Crystals that contain tantalum: band gap and effective hole mass

In the following table, 16 crystals that contain tantalum are compared by their band gap and effective hole mass. These values come from calculations with r2SCAN in VASP. The crystal structures used here had been relaxed beforehand with a different method, PBE. The mean atomic mass in the table is not a result of the calculations. It follows directly from the formula of each crystal.

| crystal | band gap (eV) | hole mass (mₑ) | mean atomic mass (u) |
|---|---|---|---|
| LaTa2AlO8 (P2) | 4.034 | 2.232 | 54.6 |
| LuTaO4 (I4_1md) | 3.799 | 3.137 | 70.0 |
| ScTaO4 (I4_1md) | 3.625 | 2.218 | 48.3 |
| Ta2O5 (Cm) | 3.453 | 2.279 | 63.1 |
| Y6TaNbO14 (C2/m) | 3.388 | 1.765 | 46.9 |
| Li2TaSbO6 (R-3) | 3.384 | 2.314 | 41.3 |
| LaYTa2O8 (P1) | 3.371 | 2.071 | 59.8 |
| CsLiTa2O6 (Pmm2) | 3.226 | 1.465 | 59.8 |
| Lu2TaNbSi4O16 (P-4m2) | 3.107 | 2.453 | 41.3 |
| ScTaO4 (P-4m2) | 2.994 | 1.287 | 48.3 |
| Ca2TaBiO6 (I4/m) | 2.872 | 0.490 | 56.6 |
| MgTa2SnO8 (Amm2) | 2.623 | 1.517 | 52.7 |
| Li2TaNbO6 (P4/m) | 2.418 | 1.746 | 38.4 |
| Na2TaNbO6 (P4/m) | 2.333 | 1.639 | 41.6 |
| TaBi2SbO8 (Immm) | 0.603 | 1.514 | 70.7 |
| LaTa2AlSe8 (C2) | 0.460 | 0.337 | 96.6 |

There is a general tendency for the band gap and the effective hole mass to rise together, so a larger band gap usually comes with a larger effective hole mass. ScTaO4 (I4_1md) departs from this tendency: its band gap is larger than that of Lu2TaNbSi4O16 (3.625 eV against 3.107 eV), yet its effective hole mass is smaller (2.218 mₑ against 2.453 mₑ). The largest effective hole mass is found for LuTaO4 and the smallest for LaTa2AlSe8, with values of 3.137 mₑ and 0.337 mₑ.